# Calculated density of states near the Fermi level and maximum atomic spin moment of films with (110) faces

For 7 films with (110) faces we give the density of states near the Fermi level and maximum atomic spin moment. All values were computed with PBE using SIESTA 5.4.2. The crystal structures had previously been relaxed with PBEsol.

<table>
<tr><th>crystal</th><th>crystal structure</th><th>film</th><th>DOS within 0.2 eV of the Fermi level (states/eV per atom)</th><th>max. spin moment of an atom (μB)</th></tr>
<tr><td>MnZn(110)</td><td>CsCl type</td><td>12.5 Å</td><td>0.712</td><td>3.564</td></tr>
<tr><td>FePt2Mo(110)</td><td>P4/mmm</td><td>3.8 Å</td><td>0.847</td><td>3.094</td></tr>
<tr><td>Fe2NiRu(110)</td><td>P4/mmm</td><td>8.4 Å</td><td>1.330</td><td>2.828</td></tr>
<tr><td>TiCrN2(110)</td><td>P4/mmm</td><td>8.3 Å</td><td>0.344</td><td>2.623</td></tr>
<tr><td>AlCoCu(110)</td><td>half-Heusler</td><td>7.7 Å</td><td>0.759</td><td>1.698</td></tr>
<tr><td>Ta2CoMo(110)</td><td>Heusler</td><td>6.6 Å</td><td>0.980</td><td>0.976</td></tr>
<tr><td>TiCo2Sn(110)</td><td>Heusler</td><td>6.4 Å</td><td>0.666</td><td>0.321</td></tr>
</table>

No clear link between the density of states near the Fermi level and the maximum atomic spin moment can be seen here.